Values of density, band gap, formation energy and volume per atom in crystals of space group P1

What follows is a table of density, band gap, formation energy and volume per atom for 11 crystals of space group P1, computed with PBE in the unnamed plane-wave code.

| crystal | density (g/cm³) | band gap (eV) | formation energy (eV/atom) | volume per atom (Å³) |
|---|---|---|---|---|
| Sc2Nb2AgAu | 8.2 | 0.00 | -0.11 | 19.5 |
| La12Mg2InPb | 6.2 | 0.00 | -0.16 | 33.9 |
| Sn4S3O5 | 5.5 | 0.23 | -0.91 | 16.5 |
| SiGe4SnN8 | 5.5 | 1.35 | -0.02 | 11.9 |
| In7Sb3As3P | 5.3 | 0.00 | -0.17 | 31.9 |
| AlGaIn2Se4S2 | 5.1 | 0.00 | -0.56 | 22.9 |
| HfSn3TeSe2S5 | 5.1 | 0.00 | -0.55 | 26.5 |
| Al3Ga2CuO8 | 4.7 | 0.36 | -2.18 | 10.3 |
| Sn4S7O | 4.6 | 0.00 | -0.32 | 21.7 |
| Al4Ga4Si3GeO20 | 3.8 | 3.53 | -2.43 | 11.8 |
| TiSi2GeN4O2 | 3.2 | 2.71 | -1.35 | 13.8 |

- The formation energy ranges from -2.43 eV/atom for Al4Ga4Si3GeO20 up to -0.02 eV/atom for SiGe4SnN8.
- As a rough guide, the crystals whose formation energy is higher are mostly also the ones whose density is higher.
- The tendency does not hold for Sn4S7O and Sn4S3O5. Although Sn4S7O has a higher formation energy (-0.32 eV/atom against -0.91 eV/atom), its density (4.6 g/cm³) is lower than that of Sn4S3O5 (5.5 g/cm³).
- Averaged over the 3 crystals that contain gallium, the formation energy is -1.72 eV/atom. For the remaining crystals the mean is -0.45 eV/atom.

As a rule, band gaps from PBE come out smaller than those from measurements. Keep in mind that calculations like these don't tell us whether all of these crystals can actually be made. Some of them exist only on paper.